## Crystals that contain hafnium: Young's modulus, minimum optical phonon frequency and transverse speed of sound

The table lists Young's modulus, minimum optical phonon frequency and transverse speed of sound for 9 crystals that contain hafnium, calculated with PET-OMat-S in UPET.

```
crystal            Young's modulus (GPa)  min. optical phonon at Γ (cm⁻¹)  transverse speed of sound (km/s)
ZrHf2CrC4 (C2/m)                     356                             94.2                             3.859
Hf3TaC4 (R-3m)                       441                             90.3                             3.747
Hf3Ti2N5 (Immm)                      360                            107.9                             3.660
ZrHfN2 (I4_1/amd)                    338                            118.0                             3.579
Hf5NbN6 (P2/m)                       336                             91.8                             3.201
HfTaNb2N4 (P2/m)                     236                           -184.2                             2.780
YHfFe4 (F-43m)                       131                            126.7                             2.387
HfNbSiC (R3m)                        125                            131.4                             2.292
HfTaSi2 (R-3m)                       118                            112.3                             2.124
```

The Young's modulus of Hf3TaC4, 441 GPa, is the highest in the table. That of HfTaSi2, 118 GPa, is the lowest. Crystals with a higher Young's modulus mostly have a higher transverse speed of sound, with some exceptions. One exception: the Young's modulus of Hf3TaC4 is higher than that of ZrHf2CrC4, 441 GPa against 356 GPa, yet its transverse speed of sound, 3.747 km/s, is lower than 3.859 km/s.

Where the table lists a negative frequency, the mode is imaginary, and the structure is not stable in this form.